Calculated defect formation energy and outward shift of the neighbours of point defects in crystals that contain oxygen

For 14 point defects in crystals that contain oxygen I have computed the defect formation energy and outward shift of the neighbours with SevenNet-0, using SevenNet. The results are collected in the table below.

| crystal | crystal structure | defect | defect formation energy (eV) | mean outward shift of neighbours (Å) |
|---|---|---|---|---|
| RbClO3 | R3m | Cl vacancy, cell of 34 atoms | 1.5 | -0.42 |
| Al3GaO6 | Cm | O vacancy (site 2 of 6), cell of 29 atoms | 6.0 | -0.17 |
| MgZn5O6 | R3 | O vacancy (site 1 of 4), cell of 23 atoms | 5.0 | -0.16 |
| InGaZnO4 | Imma | Zn-on-In antisite, cell of 28 atoms | 1.5 | -0.04 |
| Mg3ZnO4 | R-3m | Mg-on-Zn antisite, cell of 32 atoms | -2.8 | -0.03 |
| HfO2 | P2_1/c | O vacancy (4-fold site), cell of 23 atoms | 7.3 | 0.00 |
| Sc2AlBiO6 | R3 | Bi vacancy, cell of 39 atoms | 3.2 | 0.01 |
| MgZnO2 | R-3m | Zn-on-Mg antisite, cell of 28 atoms | 2.8 | 0.03 |
| Sr2ZrRuO6 | I4/m | Sr vacancy, cell of 29 atoms | 5.2 | 0.06 |
| SiGeSn2O8 | Pm | Sn-on-Ge antisite, cell of 48 atoms | 0.1 | 0.12 |
| GaInCu2O4 | C2/m | In vacancy, cell of 31 atoms | 4.2 | 0.18 |
| MgTa2O6 | P4_2/mnm | O vacancy (site 1 of 2), cell of 35 atoms | 5.8 | 0.23 |
| Na6CuAuO4 | Cmmm | Cu vacancy, cell of 47 atoms | 2.0 | 0.27 |
| LiInO | Cmmm | In vacancy, −0.8% biaxial strain in the (110) plane, cell of 23 atoms | 0.2 | 0.38 |

Of the crystals in the table, the In vacancy in LiInO has the largest outward shift of the neighbours, 0.38 Å, and the Cl vacancy in RbClO3 the smallest, -0.42 Å. The defect formation energy gives little indication of the outward shift of the neighbours here. The two do not appear to be related in any clear way. The mean outward shift of the neighbours is 0.17 Å for the 3 crystals that contain indium and -0.01 Å for all the others.

Each defect is taken as neutral, and atoms are exchanged with the pure elements when computing its energy.